Films with (001) faces: density of states near the Fermi level, surface energy and work function

Below are density of states near the Fermi level, surface energy and work function of 12 films with (001) faces. The values come from PBEsol calculations run in SIESTA.

| crystal | crystal structure | film | DOS within 0.2 eV of the Fermi level (states/eV per atom) | surface energy (J/m²) | work function (eV) |
|---|---|---|---|---|---|
| Ga(001) | Cmce | 9.0 Å | 0.31 | 0.8 | 4.08 |
| NiRhAs(001) | P4/nmm | 12.2 Å | 0.34 | 1.8 | 4.28 |
| TaSb2(001) | C2/m | 14.3 Å | 0.41 | 1.9 | 4.61 |
| NiSi(001) | Pnma | 5.5 Å | 0.58 | 2.3 | 4.16 |
| Ti3Sn2Sb2(001) | C2/m | 16.1 Å | 0.80 | 1.1 | 3.90 |
| TiSi2(001) | Fddd | 6.4 Å | 0.86 | 2.2 | 3.66 |
| AlNiRu(001) | Cmcm | 7.5 Å | 1.02 | 2.5 | 4.52 |
| Co2P(001) | Pnma | 9.8 Å | 1.25 | 2.5 | 4.76 |
| CoRh(001) | C2/m | 12.9 Å | 1.56 | 2.9 | 4.57 |
| Ni(001) | fcc | 6.9 Å | 1.78 | 3.1 | 4.60 |
| Pt(001) | fcc | 3.9 Å | 1.83 | 2.5 | 5.69 |
| Pd(001) | fcc | 3.9 Å | 2.07 | 2.0 | 5.08 |

Density of states near the Fermi level and work function tend to rise together: where density of states near the Fermi level is higher, work function is usually larger. Compare TiSi2(001) and NiRhAs(001): density of states near the Fermi level is 0.86 states/eV per atom and 0.34 states/eV per atom, work function is 3.66 eV and 4.28 eV. So TiSi2(001) has the higher density of states near the Fermi level but the smaller work function. Work function is largest for Pt(001), at 5.69 eV, and smallest for TiSi2(001), at 3.66 eV.